Computed shear modulus, elastic constant C11, bulk modulus and mean nearest-neighbour distance of crystals of two elements

The table below lists the shear modulus, elastic constant C11, bulk modulus and mean nearest-neighbour distance of 12 crystals of two elements. All values were calculated with r2SCAN+D4 in VASP.

\begin{tabular}{lrrrr}
\hline
crystal & shear modulus (GPa) & C11 (GPa) & bulk modulus (GPa) & mean nearest-neighbour distance (Å) \\
\hline
Cu2O (Pn-3m) & 6.5 & 146.7 & 133.1 & 1.84 \\
MgI2 (R-3m) & 9.5 & 49.5 & 15.9 & 2.92 \\
BiSe (P-3m1) & 18.4 & 79.9 & 35.6 & 2.93 \\
Bi2Se3 (R-3m) & 19.8 & 84.8 & 32.2 & 2.90 \\
MgS (zinc blende) & 21.1 & 77.2 & 62.3 & 2.44 \\
CaCd (CsCl type) & 21.9 & 51.5 & 36.1 & 3.29 \\
GaS (R-3m) & 22.2 & 109.2 & 36.8 & 2.33 \\
In2Au (antifluorite) & 22.9 & 97.5 & 72.6 & 2.84 \\
GaSb (zinc blende) & 31.8 & 85.2 & 54.1 & 2.64 \\
LaSb (rock salt) & 33.4 & 136.7 & 56.4 & 3.27 \\
BeTe (zinc blende) & 43.1 & 103.3 & 61.2 & 2.44 \\
MgO (zinc blende) & 52.0 & 160.8 & 130.7 & 1.97 \\
\hline
\end{tabular}

Cu2O came out with the highest bulk modulus, 133.1 GPa, and MgI2 with the lowest bulk modulus, 15.9 GPa. When the crystals were compared, those with a higher elastic constant C11 mostly also had a higher bulk modulus. GaS and MgS went against this. With 109.2 GPa, GaS had a higher elastic constant C11 than MgS, which had 77.2 GPa. Even so, the bulk modulus of GaS, 36.8 GPa, was lower than that of MgS, 62.3 GPa.